Calculations with PBE in VASP give the Poisson's ratio, Grüneisen parameter and entropy at 298 K of 6 crystals that contain aluminium, collected in the table below.

| crystal | structure | Poisson's ratio | Grüneisen parameter at 300 K | entropy at 298 K (J/(K·mol of atoms)) |
|---|---|---|---|---|
| Al2RhIr | P4/mmm | 0.30 | 2.07 | 27.06 |
| Al2Au | antifluorite | 0.34 | 1.73 | 31.21 |
| ZrAl3 | Cu3Au type | 0.24 | 1.70 | 25.80 |
| Al2Pt | antifluorite | 0.36 | 1.59 | 30.15 |
| Al2Cu | antifluorite | 0.26 | 1.58 | 26.47 |
| AlInP2 | P-4m2 | 0.27 | 0.63 | 26.87 |

Looking at Poisson's ratio alone, Al2Pt leads with 0.36, and ZrAl3 trails with 0.24. Where the entropy at 298 K is higher, the Poisson's ratio is mostly higher too. Not every pair fits. With an entropy at 298 K of 31.21 J/(K·mol of atoms), Al2Au is ahead of Al2Pt at 30.15 J/(K·mol of atoms), but its Poisson's ratio of 0.34 is lower than the 0.36 of Al2Pt.